The following table holds density of states near the Fermi level and work function of 16 films that contain niobium, as computed with r2SCAN in VASP.

| crystal | crystal structure | film | DOS within 0.2 eV of the Fermi level (states/eV per atom) | work function (eV) |
|---|---|---|---|---|
| Nb4CN(010) | P2_1/m | 6.2 Å | 0.78 | 3.43 |
| NbW(010) | Cmmm | 6.8 Å | 0.93 | 4.75 |
| Ta2NbW5(100) | I4/mmm | 4.5 Å | 1.18 | 4.67 |
| NbSiC2(11-20) | R3m | 4.8 Å | 0.23 | 4.22 |
| Ta2NbP3(10-10) | P-62m | 9.9 Å | 0.30 | 4.29 |
| NbSi2(0001) | P6_422 | 4.4 Å | 0.55 | 4.35 |
| Ta5NbN6(10-10) | P-62m | 4.5 Å | 0.96 | 4.70 |
| ZrHfNbN3(11-20) | P3m1 | 7.9 Å | 0.46 | 3.24 |
| Ta6Nb(11-20) | R-3 | 12.3 Å | 1.34 | 4.19 |
| Nb2CS(11-20) | P6_3/mmc | 4.9 Å | 0.49 | 3.91 |
| NbW8(100) | I4/mmm | 4.8 Å | 1.48 | 4.04 |
| Nb8Au(101) | I4/mmm | 12.7 Å | 0.96 | 3.63 |
| MgNbPt2(110) | P4/mmm | 10.1 Å | 0.58 | 4.43 |
| Nb2VCN2(001) | I4/mmm | 6.7 Å | 0.61 | 2.93 |
| NbWMo(010) | Fmm2 | 11.3 Å | 0.70 | 4.60 |
| Nb3MoCN2(100) | I4mm | 10.9 Å | 0.48 | 3.45 |

The work function does not follow the density of states near the Fermi level in any clear way here. The 4 crystals that contain tungsten have a mean density of states near the Fermi level of 1.07 states/eV per atom. The others average 0.65 states/eV per atom. Among these crystals, NbW8(100) shows the highest density of states near the Fermi level (1.48 states/eV per atom), while NbSiC2(11-20) shows the lowest (0.23 states/eV per atom).